# Calculated band gap, mean nearest-neighbour distance and density for crystals of space group R3m that contain sulfur

PBEsol calculations in VASP 6.6.1 supply the band gap, mean nearest-neighbour distance and density for the 13 crystals of space group R3m that contain sulfur of this table.

```
crystal,band gap (eV),mean nearest-neighbour distance (Å),density (g/cm³)
Ca2SeSO2,0.0,1.98,3.327
CrPbTeS,0.0,2.68,7.670
NbRe3Te4S4,0.0,2.49,8.265
AlCuS2,0.0,2.23,3.522
CdGe3S4,0.0,2.52,4.850
Cd8Te3Se4S,0.2,2.64,5.651
SnSeS,0.4,2.62,5.131
Zn3Cd5Se7S,0.5,2.52,5.455
Zn3HgPbS5,0.6,2.40,5.565
Pb4Te2SeS,0.7,2.89,7.609
Zn4HgS5,0.9,2.34,5.074
MgZn3SeS3,1.6,2.35,3.945
Rb2CdSeSO6,3.4,1.93,4.501
```

At 8.265 g/cm³, the density of NbRe3Te4S4 is the highest in the table. That of Ca2SeSO2, at 3.327 g/cm³, is the lowest. Crystals with a larger mean nearest-neighbour distance tend to have a higher density, though not in every case. Cd8Te3Se4S has a larger mean nearest-neighbour distance than NbRe3Te4S4 (2.64 Å against 2.49 Å). Its density, at 5.651 g/cm³, is nevertheless lower than the 8.265 g/cm³ of NbRe3Te4S4. A near match in mean nearest-neighbour distance (2.49 Å for NbRe3Te4S4, 2.52 Å for CdGe3S4) comes with a clear gap in density (8.265 g/cm³ against 4.850 g/cm³). A mean density of 7.299 g/cm³ holds for the 4 crystals that contain tellurium, and one of 4.597 g/cm³ for the others.